Computed density and longitudinal speed of sound for crystals of space group P2/m

This table holds density and longitudinal speed of sound for 9 crystals of space group P2/m. The calculations used MACE-MPA-0 as implemented in MACE.

<table>
<tr><th>crystal</th><th>density (g/cm³)</th><th>longitudinal speed of sound (km/s)</th></tr>
<tr><td>Li5PCl2</td><td>1.536</td><td>5.1</td></tr>
<tr><td>Cu2PdPtO4</td><td>8.924</td><td>4.2</td></tr>
<tr><td>HfTi2N3</td><td>8.442</td><td>7.3</td></tr>
<tr><td>Y6ScInN8</td><td>5.901</td><td>7.2</td></tr>
<tr><td>ZrTa2NbN4</td><td>11.059</td><td>6.0</td></tr>
<tr><td>TiNb2Re</td><td>10.380</td><td>5.3</td></tr>
<tr><td>Al5Ag</td><td>4.048</td><td>5.2</td></tr>
<tr><td>Pb4TeSeS2</td><td>7.595</td><td>3.1</td></tr>
<tr><td>YSc4GaN6</td><td>4.942</td><td>8.1</td></tr>
</table>

There is no clear trend between longitudinal speed of sound and density among these crystals.